## Table of elastic constant C12, elastic constant C44 and volume per atom for crystals of four elements

Here 17 crystals of four elements are compared by their elastic constant C12, elastic constant C44 and volume per atom, each value calculated with SevenNet-0 as implemented in SevenNet 0.13.0.

```
crystal      structure  C12 (GPa)  C44 (GPa)  volume per atom (Å³)
Cs2YTa2O8       P4/mmm       8.90          3                17.887
GaIn4As2P3       I-4m2      31.56         29                26.438
La6ZnInC2       P4/mmm      33.30         10                28.378
NiCu2PbS4          I-4      60.47         13                20.103
ZrHfSeC            R3m      72.29         63                16.386
LiYbRhSb         F-43m      75.20         44                18.120
ScInCu2O4        P-3m1      79.03         14                13.637
Ba2ZrTiO6         P4mm      86.66         81                14.329
FeSnBi2O6           R3     100.18         30                13.976
Sr2InPO6         Fm-3m     101.09         97                11.856
Zr2Ti2VN5         R-3m     152.52        121                10.631
Al5CuWMo        P4/mmm     156.33         36                14.802
Zr4Hf2CN5         P3m1     183.45        123                12.241
Ti2Ta2Co5Ni     P4/mmm     187.67         51                13.175
YSc2Al2N5          R3m     193.00        102                10.961
Ti2Co5NiW2      P4/mmm     226.12         73                12.668
Sr2HfCrO6        Fm-3m     237.60         66                12.800
```

As a rule, though not without exceptions, a larger volume per atom goes with a lower elastic constant C44 in this table. Against the tendency, ZrHfSeC combines a larger volume per atom than ScInCu2O4 (16.386 Å³ against 13.637 Å³) with an elastic constant C44 that is higher (63 GPa against 14 GPa).